I have now computed refractive index at 589 nm with excitons, exciton binding energy and energy of the first bright exciton for 8 crystals of two elements with G0W0+BSE, running VASP 6.6.1, and the results are collected in the following table. All structures were relaxed beforehand with HSE06+D3, and I kept them fixed for the calculations reported here. The column of mean atomic mass is derived from the formula of each crystal rather than calculated.

```json
[
  {"crystal": "GeI3", "structure": "R-3", "refractive index at 589 nm, with excitons": 2.1, "mean atomic mass (u)": 113, "binding energy of the lowest direct exciton (eV)": 1.126, "first bright exciton (eV)": 3.01},
  {"crystal": "SO2", "structure": "Aea2", "refractive index at 589 nm, with excitons": 1.5, "mean atomic mass (u)": 21, "binding energy of the lowest direct exciton (eV)": 4.114, "first bright exciton (eV)": 3.53},
  {"crystal": "GeBr3", "structure": "R-3", "refractive index at 589 nm, with excitons": 1.8, "mean atomic mass (u)": 78, "binding energy of the lowest direct exciton (eV)": 1.541, "first bright exciton (eV)": 4.11},
  {"crystal": "HgCl", "structure": "I4/mmm", "refractive index at 589 nm, with excitons": 2.2, "mean atomic mass (u)": 118, "binding energy of the lowest direct exciton (eV)": 0.733, "first bright exciton (eV)": 4.55},
  {"crystal": "AsCl3", "structure": "R-3", "refractive index at 589 nm, with excitons": 1.8, "mean atomic mass (u)": 45, "binding energy of the lowest direct exciton (eV)": 1.797, "first bright exciton (eV)": 4.75},
  {"crystal": "CS2", "structure": "rutile", "refractive index at 589 nm, with excitons": 1.8, "mean atomic mass (u)": 25, "binding energy of the lowest direct exciton (eV)": 2.869, "first bright exciton (eV)": 5.26},
  {"crystal": "SF6", "structure": "Im-3m", "refractive index at 589 nm, with excitons": 1.3, "mean atomic mass (u)": 21, "binding energy of the lowest direct exciton (eV)": 4.785, "first bright exciton (eV)": 10.32},
  {"crystal": "CF4", "structure": "C2/c", "refractive index at 589 nm, with excitons": 1.3, "mean atomic mass (u)": 18, "binding energy of the lowest direct exciton (eV)": 3.626, "first bright exciton (eV)": 12.02}
]
```

Broadly, a crystal with a higher refractive index at 589 nm with excitons also has a higher mean atomic mass in these results. I split the table: the mean refractive index at 589 nm with excitons is 1.5 for the 3 crystals that contain sulfur and 1.8 for the remaining ones.